**Table of band gap, density and volume per atom for crystals of space group I4/mmm**

We computed the band gap, density and volume per atom of 8 crystals of space group I4/mmm at the r2SCAN+D4 level in the unnamed code, and the table gathers the values. The mean atomic mass listed alongside is simply derived from each formula.

| crystal | band gap (eV) | mean atomic mass (u) | density (g/cm³) | volume per atom (Å³) |
|---|---|---|---|---|
| LaO2 | 0.00 | 56.97 | 7.0 | 13.5 |
| Bi2SeO2 | 0.87 | 105.79 | 9.6 | 18.4 |
| Bi2TeO2 | 0.17 | 115.51 | 9.5 | 20.1 |
| Sr3Al2O6 | 2.67 | 37.53 | 4.9 | 12.8 |
| Ca2SiO4 | 4.92 | 24.61 | 3.9 | 10.5 |
| LaN2 | 0.00 | 55.64 | 6.4 | 14.3 |
| Ba2Sr2P2O | 0.92 | 75.41 | 4.4 | 28.3 |
| Sr2As | 0.00 | 83.39 | 4.3 | 32.4 |

The volume per atom ranges from 10.5 Å³ for Ca2SiO4 to 32.4 Å³ for Sr2As. On the whole, the mean atomic mass rises with the volume per atom. Compare Ba2Sr2P2O and Bi2SeO2. Ba2Sr2P2O has the larger volume per atom, 28.3 Å³ against 18.4 Å³, yet the mean atomic mass of Ba2Sr2P2O, at 75.41 u, is lower than the 105.79 u of Bi2SeO2. A second exception is Sr2As, which has a larger volume per atom than Bi2TeO2 (32.4 Å³ against 20.1 Å³), yet its mean atomic mass is lower than that of Bi2TeO2 (83.39 u against 115.51 u). The mean volume per atom is 24.5 Å³ among the 3 entries that contain strontium and 15.4 Å³ among those that do not.